### Results for crystals that contain molybdenum: densities of states near the Fermi level

For 9 crystals that contain molybdenum, the table gives the densities of states near the Fermi level. These are calculated values, obtained with LDA in VASP. Before these calculations, all structures had been relaxed with PBE. Only the mean atomic mass is not a calculated result. It is obtained from the chemical formula.

```
crystal,structure,DOS within 0.2 eV of the Fermi level (states/eV per atom),mean atomic mass (u)
Nb3Mo2N5,C2/m,0.50,54.07
RuMoN2,Pnnm,0.78,56.26
MoSiC2,P6_3mc,0.36,37.01
TiMo,Cmmm,1.22,71.91
Ca2TiMoO6,Fm-3m,0.32,32.00
NbMo,Cmmm,0.67,94.43
MoSi2C3,Imm2,0.47,31.36
NbMoO5,I4mm,0.28,38.41
ZrMoS8,P422,0.32,44.37
```

As a rule, the density of states near the Fermi level is higher where the mean atomic mass is higher, with some exceptions. The trend does not hold for NbMoO5 and MoSi2C3. With 38.41 u against 31.36 u, NbMoO5 has the higher mean atomic mass, and still its density of states near the Fermi level, at 0.28 states/eV per atom, is lower than that of MoSi2C3, at 0.47 states/eV per atom. The density of states near the Fermi level is highest for TiMo, with 1.22 states/eV per atom, and lowest for NbMoO5, with 0.28 states/eV per atom.